**Crystals of space group P2/m compared by density and effective electron mass**

For 12 crystals of space group P2/m, the table gives density and effective electron mass. Everything in it was computed with PBE in GPAW 26.7.0. Mean atomic mass is just worked out from the formula, so it isn't a computed result like the other columns.

| crystal | density (g/cm³) | mean atomic mass (u) | electron mass (mₑ) |
|---|---|---|---|
| TiSi3O8 | 4.11 | 21.7 | 1.10 |
| CaCuF3 | 2.94 | 32.1 | 1.00 |
| SrCuF3 | 3.21 | 41.6 | 0.96 |
| MgCuF3 | 3.60 | 29.0 | 0.96 |
| Y4AsClO4 | 5.07 | 53.0 | 0.70 |
| Mn3ZnF8 | 3.97 | 31.8 | 0.49 |
| Si3GeO8 | 4.62 | 23.7 | 0.42 |
| Si3SnO8 | 5.01 | 27.6 | 0.38 |
| Cs5RbBr6 | 4.10 | 102.5 | 0.33 |
| Mg3ZnCdO5 | 5.21 | 33.1 | 0.26 |
| SiGe3O8 | 5.54 | 31.2 | 0.26 |
| SiGe2SnO8 | 5.82 | 35.0 | 0.24 |

Going up in density, the effective electron mass mostly goes down: a higher density tends to come with a smaller effective electron mass. A case that breaks the pattern is Y4AsClO4. Its density is higher than that of Cs5RbBr6 (5.07 g/cm³ vs. 4.10 g/cm³), and still its effective electron mass is larger, 0.70 mₑ against 0.33 mₑ for Cs5RbBr6. With 4.11 g/cm³ and 4.10 g/cm³, TiSi3O8 and Cs5RbBr6 are almost level in density. Their effective electron mass is another matter: 1.10 mₑ against 0.33 mₑ.

PBE usually gives volumes slightly larger than measured, so densities come out slightly too low.